Change in volume per atom and gap between filled and empty levels for a set of point defects in crystals that contain platinum

For 6 point defects in crystals that contain platinum, we calculated the change in volume per atom and gap between filled and empty levels with r2SCAN in VASP, and the results are collected in the table below.

```
crystal	crystal structure	defect	change in volume (%)	gap between filled and empty levels (eV)
PtAs2	Pa-3	S-doped, cell of 24 atoms	0.117	0.0
TiPtGe	half-Heusler	Lu-doped, cell of 24 atoms	2.362	0.0
Ca6PtO8	Fm-3m	S-doped, cell of 60 atoms	2.516	2.2
Rb2PtCl4	P4/mmm	Bi-doped, cell of 28 atoms	2.404	1.3
PtS	P4_2/mmc	12.5% P	0.086	0.0
K2PtF6	P-3m1	16.7% O	1.232	1.0
```

The change in volume per atom hardly distinguishes Lu-doped TiPtGe (2.362 %) from Bi-doped Rb2PtCl4 (2.404 %), but the gap between filled and empty levels does, at 0.0 eV and 1.3 eV. With few exceptions, the gap between filled and empty levels is larger where the change in volume per atom is larger. One departure from this trend involves Lu-doped TiPtGe and K2PtF6 with 16.7% O: although the change in volume per atom of Lu-doped TiPtGe is larger (2.362 % versus 1.232 %), its gap between filled and empty levels, 0.0 eV, is smaller than that of K2PtF6 with 16.7% O, 1.0 eV.